The table lists the volume per atom and lattice parameter c of 8 crystals with the hcp structure, calculated with RPBE in SIESTA.

\begin{tabular}{lrr}
\hline
crystal & volume per atom (Å³) & c (Å) \\
\hline
Ba & 57.8 & 7.0644 \\
Zr & 24.0 & 5.2123 \\
Ta & 19.1 & 5.1552 \\
Mo & 16.4 & 4.9134 \\
Al & 16.8 & 4.7866 \\
Ti & 18.0 & 4.7093 \\
Ir & 14.8 & 4.4800 \\
Ru & 14.0 & 4.3196 \\
\hline
\end{tabular}

- The largest volume per atom in the table belongs to Ba, at 57.8 Å³, and the smallest to Ru, at 14.0 Å³.
- Crystals with a larger lattice parameter c mostly have a larger volume per atom as well.
- Compare Mo with Ti: the lattice parameter c is 4.9134 Å against 4.7093 Å, while the volume per atom is 16.4 Å³ against 18.0 Å³, so Mo has the smaller volume per atom despite the larger lattice parameter c.